Density, Poisson's ratio and Debye temperature across a set of crystals that contain silicon

We calculated the density, Poisson's ratio and Debye temperature of 11 crystals that contain silicon with PET-MAD-S 1.6, running the calculations in UPET. The table gathers the results.

| crystal | structure | density (g/cm³) | Poisson's ratio | elastic Debye temperature (K) |
|---|---|---|---|---|
| Ta2SiC | Pmm2 | 11.71 | 0.32 | 367 |
| ZrHf3SiCN2 | Pm | 10.47 | 0.26 | 455 |
| W2MoSi5Ge | Cm | 9.19 | 0.17 | 582 |
| Pd2SiSn | Pmn2_1 | 8.73 | 0.32 | 299 |
| Zr2HfTiSi4 | P2_1 | 6.43 | 0.22 | 483 |
| SiGeSn2 | R3m | 4.98 | 0.30 | 236 |
| Be2SiSnSbAs3 | P1 | 4.85 | 0.22 | 358 |
| Si3Ge2SnC2 | Cm | 4.68 | 0.24 | 485 |
| TiVSi2 | R-3m | 4.23 | 0.29 | 506 |
| CdSi4 | Fmmm | 3.96 | 0.38 | 280 |
| Si4GeC | Imm2 | 3.27 | 0.25 | 585 |

For density, the table runs from 3.27 g/cm³ for Si4GeC up to 11.71 g/cm³ for Ta2SiC. It is worth checking whether Debye temperature and density are related. In this table they show no clear connection.